**Computed formation energy, Debye temperature, mean nearest-neighbour distance and Poisson's ratio across crystals of space group Cmmm**

This page gives calculated formation energy, Debye temperature, mean nearest-neighbour distance and Poisson's ratio for 12 crystals of space group Cmmm. The calculations were done in UPET at the PET-MAD-S 1.6 level.

| crystal | formation energy (eV/atom) | elastic Debye temperature (K) | mean nearest-neighbour distance (Å) | Poisson's ratio |
|---|---|---|---|---|
| Ti2NbVN4 | -1.5749 | 699.08 | 2.0996 | 0.2980 |
| Nb2V2CN3 | -1.0339 | 634.80 | 2.1103 | 0.3136 |
| Mo4C3 | -0.0444 | 608.96 | 2.1401 | 0.2879 |
| ZrHf3N4 | -1.9320 | 478.11 | 2.2587 | 0.2560 |
| Y2PF3 | -3.2214 | 343.14 | 2.2728 | 0.3140 |
| ZrTaSi2 | -0.3588 | 282.92 | 2.6175 | 0.3694 |
| VMoGe4 | -0.0658 | 539.85 | 2.6562 | 0.1544 |
| WMo | -0.0008 | 363.97 | 2.7393 | 0.2811 |
| TaNbMo4 | -0.1192 | 369.85 | 2.7436 | 0.2817 |
| Zn6Te5Se | -0.2954 | 247.30 | 2.7613 | 0.2608 |
| Al7Ag | -0.0024 | 432.54 | 2.8200 | 0.3025 |
| TaNb | -0.0007 | 172.75 | 2.8610 | 0.4095 |

On the whole, the Debye temperature and the mean nearest-neighbour distance move in opposite directions: a higher Debye temperature tends to come with a smaller mean nearest-neighbour distance. Al7Ag and ZrTaSi2 do not follow this. The Debye temperature of Al7Ag is higher (432.54 K versus 282.92 K), but its mean nearest-neighbour distance of 2.8200 Å is larger than the 2.6175 Å of ZrTaSi2. In terms of Debye temperature, TaNb sits at the low end with 172.75 K and Ti2NbVN4 at the high end with 699.08 K. Crystals that contain vanadium (3 of them) have a mean Debye temperature of 624.58 K, compared with 366.62 K for the others.